### Table of maximum gap near the Fermi level and distance to the site's neighbours: point defects in crystals that contain scandium

The table below lists the maximum gap near the Fermi level and distance to the site's neighbours of 10 point defects in crystals that contain scandium, all calculated with r2SCAN in VASP.

\begin{tabular}{lrrrr}
\hline
crystal & crystal structure & defect & max. gap near the Fermi level (eV) & mean distance to neighbours (Å) \\
\hline
Sc2Ni2BiSb & R3m & 25\% Se & 0.29 & 2.63 \\
Sc2InN3 & C2/m & 16.7\% C & 0.44 & 2.33 \\
Sc5Al2N7 & C2/m & 7.14\% C & 0.46 & 2.21 \\
YSc2In3N6 & Cm & 8.33\% O & 1.33 & 2.40 \\
LuScB2S6 & R-3 & Y-doped, cell of 40 atoms & 2.00 & 2.74 \\
Sc3Al2GaN6 & Cm & 8.33\% O & 2.37 & 2.04 \\
ScAlIn2O6 & R3 & Ge-doped, cell of 40 atoms & 3.08 & 1.94 \\
Sc3InO6 & Cm & 16.7\% Zn & 3.79 & 2.19 \\
Sc2TaNbO8 & P2 & Y-doped, cell of 24 atoms & 4.19 & 2.25 \\
YScO3 & R32 & Cl-doped, cell of 30 atoms & 4.63 & 2.64 \\
\hline
\end{tabular}

The maximum gap near the Fermi level does not follow the distance to the site's neighbours in any obvious pattern within this set.